# Computed effective hole mass, band gap and effective electron mass, crystals that contain cadmium

VASP was used with revTPSS to calculate the effective hole mass, band gap and effective electron mass of the 9 crystals that contain cadmium tabulated below. The crystal structures had been relaxed beforehand with r2SCAN, not with the method used for these calculations.

```
crystal             hole mass (mₑ)  band gap (eV)  electron mass (mₑ)
CdSbO3 (R3)                  2.058            1.3               1.040
Cd2BiSbO6 (R3)               2.097            1.8               0.755
MgCdC2S6 (R-3)               1.124            1.0               0.515
Cd2SiH2O5 (Imm2)             2.413            2.4               0.401
CdS (P6_3mc)                 0.331            1.2               0.132
ZnIn4CdS8 (F-43m)            0.953            1.4               0.125
Zn3Cd5Se4S4 (Cm)             0.285            0.9               0.111
Mn2Cd4Se3S3 (P3m1)           0.361            0.3               0.094
Cd5Te4Se (R3m)               0.180            0.6               0.073
```

- As a rule, though not without exception, a larger band gap is accompanied by a larger effective hole mass in this set.
- The trend does not hold for Zn3Cd5Se4S4 and Mn2Cd4Se3S3. Although Zn3Cd5Se4S4 has the larger band gap of the two (0.9 eV versus 0.3 eV), its effective hole mass of 0.285 mₑ is smaller than that of Mn2Cd4Se3S3 (0.361 mₑ).
- The mean band gap is 1.8 eV for the 3 crystals that contain oxygen and 0.9 eV for those that do not.
- The largest band gap in the table belongs to Cd2SiH2O5 (2.4 eV), and the smallest to Mn2Cd4Se3S3 (0.3 eV).